Table of volume per atom, density and band gap for crystals that contain aluminium

Below you find the volume per atom, density and band gap for 11 crystals that contain aluminium. The numbers are calculated values. We used r2SCAN in GPAW. Unlike the other columns, the mean atomic mass depends only on the formula.

| crystal | structure | mean atomic mass (u) | volume per atom (Å³) | density (g/cm³) | band gap (eV) |
|---|---|---|---|---|---|
| KAlTeS | Pmm2 | 56.44 | 32.13 | 2.9 | 0.355 |
| AlInTlAs3 | Cm | 95.16 | 26.97 | 5.9 | 0.171 |
| ZnAlAsS | R3m | 49.84 | 21.24 | 3.9 | 1.810 |
| Hf4Al3 | P6/mmm | 113.56 | 19.09 | 9.9 | 0.000 |
| TaAl | P3m1 | 103.97 | 17.28 | 10.0 | 0.000 |
| Al2Os | Immm | 81.40 | 15.39 | 8.8 | 0.000 |
| TiNb3Al2Rh6 | P-3m1 | 83.17 | 15.16 | 9.1 | 0.000 |
| TiAl2Ru3 | P4/mmm | 67.51 | 13.73 | 8.2 | 0.000 |
| TiAlWC | P-6m2 | 67.67 | 13.37 | 8.4 | 0.000 |
| AlBC | P-6m2 | 16.60 | 9.61 | 2.9 | 0.000 |
| TiAlO3 | R3c | 24.57 | 9.56 | 4.3 | 0.000 |

Compare the volume per atom with the band gap. On the whole, a larger volume per atom comes with a larger band gap. Compare KAlTeS with ZnAlAsS. The volume per atom is 32.13 Å³ for KAlTeS and 21.24 Å³ for ZnAlAsS. By the tendency, you would expect the opposite of what we find: the band gap of KAlTeS is smaller, 0.355 eV against 1.810 eV. The mean volume per atom is 12.96 Å³ for the 4 crystals that contain titanium. It is 20.24 Å³ for all the others.